Maximum atomic spin moment and mean nearest-neighbour distance of crystals that contain germanium

For 12 crystals that contain germanium, the maximum atomic spin moment and mean nearest-neighbour distance were calculated at the r2SCAN level using the unnamed code. The results are collected in the following table. The mean atomic mass is not a result of the calculations. It follows directly from the chemical formula.

| crystal | structure | max. spin moment of an atom (μB) | mean nearest-neighbour distance (Å) | mean atomic mass (u) |
|---|---|---|---|---|
| VCo2Ge2 | I4/mmm | 2.3 | 2.390 | 62.81 |
| Cr2GeO4F2 | Pnma | 2.4 | 1.831 | 30.96 |
| FeGe | P2_13 | 2.3 | 2.370 | 64.24 |
| FeCoRuGe | P3m1 | 3.2 | 2.476 | 72.12 |
| Fe2Co3Ge | P-3m1 | 3.2 | 2.453 | 60.19 |
| FeCo3Ge | Cmcm | 3.0 | 2.448 | 61.05 |
| ZnCuGe2O6 | R3 | 0.7 | 1.896 | 37.02 |
| CoAg2GeSe4 | Pmn2_1 | 2.4 | 2.438 | 82.90 |
| Fe4SiGe3 | R3 | 1.8 | 2.328 | 58.67 |
| VCo2SiGe | Cmcm | 2.1 | 2.328 | 53.90 |
| FeCu2GeSe4 | I-42m | 3.3 | 2.404 | 71.43 |
| FeAg2GeSe4 | Pmn2_1 | 3.4 | 2.451 | 82.51 |

The maximum atomic spin moment and the mean nearest-neighbour distance tend to rise together: where the maximum atomic spin moment is larger, the mean nearest-neighbour distance is usually larger too. The trend does not hold for every pair. Cr2GeO4F2 has the larger maximum atomic spin moment (2.4 μB against 1.8 μB), yet its mean nearest-neighbour distance is smaller than that of Fe4SiGe3 (1.831 Å against 2.328 Å). The maximum atomic spin moment is largest for FeAg2GeSe4 and smallest for ZnCuGe2O6, at 3.4 μB and 0.7 μB respectively.